# Crystals of space group P6_3mc and their calculated lattice parameter a, density and band gap

The following values of lattice parameter a, density and band gap were obtained from rVV10 calculations in VASP for 10 crystals of space group P6_3mc. The column of mean atomic mass requires no calculation, as it is determined by the formula.

\begin{tabular}{lrrrr}
\hline
crystal & mean atomic mass (u) & a (Å) & density (g/cm³) & band gap (eV) \\
\hline
WTeSe & 130 & 3.48 & 9.006 & 0.8 \\
WSe2 & 114 & 3.36 & 8.742 & 1.0 \\
MoTeSe & 101 & 3.48 & 7.016 & 0.6 \\
ZrTeSe & 99 & 3.86 & 5.648 & 0.0 \\
PtS2 & 86 & 3.61 & 7.235 & 0.7 \\
GaSe & 74 & 3.85 & 4.789 & 0.3 \\
SnS2 & 61 & 3.74 & 4.280 & 0.8 \\
AlSe & 53 & 3.81 & 3.407 & 1.1 \\
ZrS2 & 52 & 3.71 & 3.684 & 0.9 \\
VS2 & 38 & 3.23 & 3.577 & 0.0 \\
\hline
\end{tabular}

There is no clear tendency linking the lattice parameter a to the band gap here.